Values of elastic constant C11, elastic constant C12, Young's modulus and Poisson's ratio for crystals of three elements

Each row holds one of 8 crystals of three elements. The columns give elastic constant C11, elastic constant C12, Young's modulus and Poisson's ratio. The values come from calculations with PET-OMat-S in UPET 0.3.1.

```
crystal          structure  C11 (GPa)  C12 (GPa)  Young's modulus (GPa)  Poisson's ratio
Na3SbSe4             I-43m       27.3       12.6                      8             0.42
Na3BiO4              I-42m       51.4       34.4                     42             0.33
GdHgPb            P6_3/mmc       64.4       61.1                     27             0.41
Ni2BiBr              P-4m2       69.8       26.8                     30             0.41
Si2Ge3Pb              P3m1       91.2       28.4                     73             0.27
CuAg2Rh             P4/mmm      193.5       93.5                    111             0.36
TaAgO3    cubic perovskite      400.1      103.3                    219             0.32
TaVC2               P4/mmm      551.2      208.9                    471             0.24
```

Of the crystals in the table, TaVC2 has the highest elastic constant C11, at 551.2 GPa. The lowest elastic constant C11 belongs to Na3SbSe4, at 27.3 GPa. Crystals with a higher elastic constant C11 mostly have a higher Young's modulus as well. The rule has exceptions. The tendency fails for GdHgPb and Na3BiO4. The elastic constant C11 is 64.4 GPa for GdHgPb and 51.4 GPa for Na3BiO4. The Young's modulus is 27 GPa for GdHgPb and 42 GPa for Na3BiO4, so that of GdHgPb is lower.